This brief collects calculated values of ionisation energy, minimum direct gap and electron affinity for 11 films with (10-10) faces. All calculations were done with LDA in GPAW 26.7.0.

```
crystal,crystal structure,film,ionisation energy (eV),minimum direct gap (eV),electron affinity (eV)
GeSn(10-10),wurtzite,"3.7 Å, H-capped",4.936,1.272,3.7
CdSe(10-10),–,"11 Å, Se at the surface",5.793,1.044,4.7
InP(10-10),wurtzite,14.3 Å,5.268,0.893,4.4
AlP(10-10),wurtzite,13.4 Å,5.824,1.804,4.2
MgS(10-10),P6_3mc,6.9 Å,6.387,3.031,3.4
GaAs(10-10),wurtzite,3.4 Å,5.492,1.897,3.7
SiGe3(10-10),P6_3mc,"3.4 Å, H-capped",4.987,1.698,3.3
Cd3TeSe2(10-10),–,"11 Å, Te at the surface",5.195,0.663,4.5
CdTe(10-10),wurtzite,11.8 Å,5.395,1.162,4.2
SiC(10-10),P6_3mc,"10.7 Å, H-capped",5.147,2.507,2.6
K2BrCl(10-10),R-3m,3.8 Å,5.647,3.333,2.3
```

- The largest minimum direct gap in the table belongs to K2BrCl(10-10), at 3.333 eV, and the smallest to Cd3TeSe2(10-10), at 0.663 eV.
- In most cases, a crystal whose minimum direct gap is larger has a smaller electron affinity.
- For AlP(10-10) and GeSn(10-10), the relation is reversed. The minimum direct gap of AlP(10-10) is larger (1.804 eV against 1.272 eV), but its electron affinity is larger (4.2 eV against 3.7 eV).
- Of the crystals listed, 3 contain cadmium. Their mean minimum direct gap is 0.956 eV, compared with 2.054 eV for the others.